# Films with (110) faces: ionisation energy and electron affinity

For 11 films with (110) faces, this entry gives ionisation energy and electron affinity as obtained from PBE0@PBE calculations in GPAW. The crystal structures had been relaxed with r2SCAN before these calculations.

| crystal | crystal structure | film | ionisation energy (eV) | electron affinity (eV) |
|---|---|---|---|---|
| SiGeO4(110) | C222_1 | 10.0 Å | 9.747 | 3.3 |
| Ge2N2O(110) | Cmc2_1 | 19.7 Å | 7.899 | 3.5 |
| Li2SiO3(110) | Cmc2_1 | 4.7 Å | 7.306 | 1.1 |
| AgGaS2(110) | I-42d | 6.1 Å | 7.156 | 3.4 |
| GaN(110) | zinc blende | 9.5 Å | 6.931 | 3.5 |
| Ga2SeS(110) | Pmn2_1 | 10.4 Å | 6.409 | 3.5 |
| MgO(110) | rock salt | 19.3 Å | 6.381 | 1.9 |
| SiC(110) | zinc blende | 4.6 Å, H-capped | 6.233 | 1.8 |
| ZrGeTe4(110) | Cmc2_1 | 3.9 Å | 5.816 | 3.0 |
| MgTe(110) | rock salt | 12.5 Å | 5.619 | 3.7 |
| LaSO(110) | Cmce | 10.9 Å | 4.602 | 1.0 |

No clear relation between ionisation energy and electron affinity appears in this table. A mean electron affinity of 3.5 eV holds for the 3 crystals that contain gallium. For the remaining crystals it is 2.4 eV. The electron affinity ranges from 1.0 eV for LaSO(110) to 3.7 eV for MgTe(110).